## Density, band gap and mean nearest-neighbour distance of crystals of space group R3m that contain sulfur, computed values

The density, band gap and mean nearest-neighbour distance of the 9 crystals of space group R3m that contain sulfur in the following table are calculated values, obtained with rev-vdW-DF2 as implemented in CP2K. The column of mean atomic masses is taken from the formulas and does not come from the calculations.

| crystal | density (g/cm³) | band gap (eV) | mean nearest-neighbour distance (Å) | mean atomic mass (u) |
|---|---|---|---|---|
| Nb2TeSeS2 | 5.8 | 0.00 | 2.5607 | 76.1 |
| MoSnSe2S2 | 5.5 | 0.00 | 2.5837 | 72.8 |
| MoTeS | 6.5 | 0.43 | 2.5426 | 85.2 |
| GeBiSbS4 | 5.2 | 0.43 | 2.7452 | 75.9 |
| WTeS | 8.8 | 0.58 | 2.5398 | 114.5 |
| WMoSe2S2 | 7.2 | 0.69 | 2.4625 | 83.6 |
| AuCSN | 5.0 | 0.92 | 1.5235 | 63.8 |
| AgCSN | 3.1 | 2.05 | 1.5510 | 41.5 |
| CuCSN | 2.9 | 2.10 | 1.4809 | 30.4 |

In the series CuCSN 2.10 eV, AgCSN 2.05 eV, AuCSN 0.92 eV, each step down the group brings a decrease in the band gap. The band gap and the mean nearest-neighbour distance tend to move in opposite directions: where the band gap is larger, the mean nearest-neighbour distance is mostly smaller. This is not without exceptions. GeBiSbS4, whose band gap of 0.43 eV is larger than that of Nb2TeSeS2 (0.00 eV), has a mean nearest-neighbour distance of 2.7452 Å, which is larger than the 2.5607 Å of Nb2TeSeS2. Taken separately, the 3 crystals that contain carbon average 1.69 eV in band gap, and the rest average 0.35 eV.